**Computed mean nearest-neighbour distance, density and formation energy for a set of crystals of three elements**

For 10 crystals of three elements, the mean nearest-neighbour distance, density and formation energy were calculated with r2SCAN in VASP 6.6.1 and are given in the table.

```
crystal	structure	mean nearest-neighbour distance (Å)	density (g/cm³)	formation energy (eV/atom)
Hf5NbB4	P4/m	2.274	12.04	-0.54
WMoSi4	P4/mmm	2.589	8.10	-0.38
Pb5Te3Se2	R-3m	3.180	8.03	-0.57
AlIn5N6	Cm	2.068	6.46	-0.33
Ge5Sn2C5	Pm	1.956	5.78	0.70
Al3RhN	Pm-3m	2.121	5.47	-0.59
CaZnTe2	P-31m	3.019	5.24	-0.96
CuInS2	Aem2	2.337	4.73	-0.61
SiGe3C2	P3m1	2.074	4.48	1.25
In2BP3	P3m1	2.268	4.40	0.00
```

Crystals with a larger mean nearest-neighbour distance mostly have a lower formation energy. WMoSi4 goes against this: its mean nearest-neighbour distance is larger than that of Al3RhN (2.589 Å against 2.121 Å), yet its formation energy is higher (−0.38 eV/atom against −0.59 eV/atom). Compare AlIn5N6 and SiGe3C2: mean nearest-neighbour distance 2.068 Å and 2.074 Å, formation energy −0.33 eV/atom and 1.25 eV/atom. Similar in one, clearly apart in the other. The highest formation energy in the table belongs to SiGe3C2 (1.25 eV/atom), the lowest to CaZnTe2 (−0.96 eV/atom).